## The maximum atomic spin moment and gap between filled and empty levels of point defects in crystals that contain aluminium from calculations

For 8 point defects in crystals that contain aluminium, we compute the maximum atomic spin moment and gap between filled and empty levels with PBEsol0, using VASP, and collect the results in the table below. The crystal structures come from an earlier relaxation with PBE.

| crystal | crystal structure | defect | max. spin moment of an atom (μB) | gap between filled and empty levels (eV) |
|---|---|---|---|---|
| InAlN2 | P3m1 | 6.25% C | 0.32 | 1.6 |
| Al2SbAs | R3m | Al-on-As antisite, cell of 28 atoms | 0.10 | 0.8 |
| AlGaInAs3 | Cm | As vacancy (next to 2 Al, 1 Ga and 1 In), cell of 35 atoms | 0.16 | 1.0 |
| Al2AsP | R3m | Al vacancy (next to 4 P), cell of 31 atoms | 0.27 | 1.1 |
| AlInHgSe2S2 | C2 | Ag-doped, cell of 35 atoms | 0.17 | 1.2 |
| Al3InO6 | R3 | Zn-doped, cell of 40 atoms | 0.10 | 0.0 |
| AlIn2SbAs2 | Imm2 | Al vacancy, cell of 29 atoms | 0.11 | 0.6 |
| YScAl4N6 | Cm | 16.7% C | 0.35 | 1.5 |

Crystals with a larger maximum atomic spin moment tend to have a larger gap between filled and empty levels as well. The Al vacancy in Al2AsP does not follow this trend. Its maximum atomic spin moment is larger than that of Ag-doped AlInHgSe2S2 (0.27 μB against 0.17 μB), but its gap between filled and empty levels is smaller (1.1 eV against 1.2 eV). At 1.6 eV, the gap between filled and empty levels of InAlN2 with 6.25% C is the largest gap between filled and empty levels in the table. The smallest gap between filled and empty levels belongs to Zn-doped Al3InO6, with 0.0 eV.